The table lists the ionisation energy, electron affinity and minimum direct gap of 6 films that contain oxygen, as calculated with HSEsol in the unnamed plane-wave code. The structures entering these calculations were taken from an earlier relaxation with HSE06.

```
crystal           crystal structure    film  ionisation energy (eV)  electron affinity (eV)  minimum direct gap (eV)
ZnGeO3(001)                    Pnma   7.5 Å                   8.133                    5.01                    3.125
ZrGe2O6(10-11)                P-31m  12.4 Å                   8.304                    3.35                    5.038
Sr2ScBiO6(11-20)                R-3   8.7 Å                   6.909                    4.18                    2.726
YTaO4(110)                     C2/c   9.5 Å                   6.291                    0.98                    5.313
ScHfTaO6(100)                P4_2nm   4.8 Å                   8.880                    3.32                    5.614
SnPb3O6(11-20)                  R-3   5.9 Å                   5.930                    3.40                    2.561
```

The ionisation energy is highest for ScHfTaO6(100), at 8.880 eV, and lowest for SnPb3O6(11-20), at 5.930 eV. As a general tendency, the minimum direct gap is larger where the ionisation energy is higher. One exception concerns ZnGeO3(001) and YTaO4(110). The ionisation energy is higher for ZnGeO3(001) (8.133 eV) than for YTaO4(110) (6.291 eV), while the minimum direct gap of ZnGeO3(001), at 3.125 eV, is smaller than that of YTaO4(110), at 5.313 eV.